Crystals of space group P4/mmm that contain fluorine and their density and lattice parameter a

The following table gathers calculated density and lattice parameter a for 10 crystals of space group P4/mmm that contain fluorine. The calculations were performed in SIESTA at the AM05 level.

```
crystal    density (g/cm³)   a (Å)
CsPbIF2               5.16  5.0097
Rb2CdPbF6             4.94  4.6882
Cs2CuSbF6             4.72  4.4259
CsBr2F                3.84  4.3043
ZrSF2                 3.15  4.1791
HfSF2                 5.04  4.1261
KCoF3                 3.85  4.0459
K2FeCuF6              3.70  4.0424
TiSF2                 2.79  3.9013
Li2ClF                2.15  3.3654
```

A larger lattice parameter a tends to accompany a higher density in this table. The tendency does not hold for Cs2CuSbF6 and HfSF2. Although the lattice parameter a of Cs2CuSbF6 is larger (4.4259 Å as against 4.1261 Å), its density of 4.72 g/cm³ is lower than the 5.04 g/cm³ of HfSF2. No crystal in the table exceeds CsPbIF2 in density (5.16 g/cm³), and none falls below Li2ClF (2.15 g/cm³).